**Films with (100) faces and their calculated electron affinity, ionisation energy and band gap**

Calculated electron affinity, ionisation energy and band gap for 17 films with (100) faces are given in the table. The calculations used PBE as implemented in CP2K. These values refer to structures relaxed beforehand with PBEsol.

```
crystal,crystal structure,film,electron affinity (eV),ionisation energy (eV),band gap (eV)
HfGeO4(100),Cmmm,13.0 Å,6.9,8.00,1.10
ZrHfO4(100),P2_1,15.1 Å,3.7,7.16,3.50
SiO2(100),Pna2_1,10.2 Å,4.5,6.86,2.35
ScGaO3(100),C2/m,18.8 Å,2.9,6.49,3.55
ScBS3(100),I-4m2,6.8 Å,5.9,6.09,0.22
Al2In3P5(100),I-4m2,4.0 Å,3.8,5.49,1.65
Li2ScInO4(100),I-4m2,4.2 Å,2.9,5.40,2.49
BaCO3(100),C2/m,6.7 Å,1.5,5.39,3.92
Al4GaAs5(100),Imm2,6.0 Å,5.1,5.32,0.26
In5P3N2(100),Imm2,7.8 Å,4.3,5.22,0.89
Zn5Te4Se(100),I-4,14.2 Å,3.9,5.18,1.24
SiGe2Sn(100),Pmn2_1,"4.1 Å, H-capped",3.0,4.94,1.91
Si5Ge(100),Imm2,"5.8 Å, H-capped",3.2,4.70,1.52
AlIn2Sb2As(100),Imm2,8.8 Å,3.8,4.64,0.85
Ga3SbAs2(100),I-4m2,10.3 Å,4.1,4.59,0.54
Sc2AlIn2N5(100),–,"9 Å, Al at the surface",4.3,4.55,0.23
RbAuO2(100),Cmcm,4.7 Å,1.5,3.15,1.61
```

As a rule, though not without exceptions, a larger band gap goes together with a smaller electron affinity in this table. One departure from the trend: SiO2(100) has a larger band gap than AlIn2Sb2As(100) (2.35 eV versus 0.85 eV), while its electron affinity is larger (4.5 eV versus 3.8 eV).

The same departure from the tendency appears for ZrHfO4(100) and RbAuO2(100). Although ZrHfO4(100) has the larger band gap of the two (3.50 eV versus 1.61 eV), its electron affinity is larger: 3.7 eV against 1.5 eV. The band gap ranges from 0.22 eV for ScBS3(100) to 3.92 eV for BaCO3(100). The 7 crystals that contain oxygen have a mean band gap of 2.65 eV, against 0.93 eV for the others.